Listed below are the net spin moments per atom of 8 crystals of four elements. The numbers come from calculations with HSE06 as the method and the unnamed code as the code. Structural relaxation was not part of these runs. It had been done before, with PBEsol. Unlike the other columns, the mean atomic mass needs no calculation. It is fixed by the chemical formula.

| crystal | structure | net moment per atom (μB) | mean atomic mass (u) |
|---|---|---|---|
| Mg2MnZnO4 | P4mm | 0.6 | 29.12 |
| Cd2Co3Ni3N2 | P4mm | 0.5 | 60.57 |
| Sr2RuPbO6 | I4/m | 0.3 | 57.95 |
| Ca2ZrRuO6 | I4/m | 0.2 | 36.84 |
| VPb2BiO6 | P4/mmm | 0.1 | 77.03 |
| Mn2FeAgO6 | R3 | 0.1 | 36.96 |
| HfTi2VO8 | P2 | 0.1 | 37.76 |
| CdCu2SnO4 | P-3m1 | 0.1 | 52.78 |

For this set of crystals, knowing the net spin moment per atom says little about the mean atomic mass.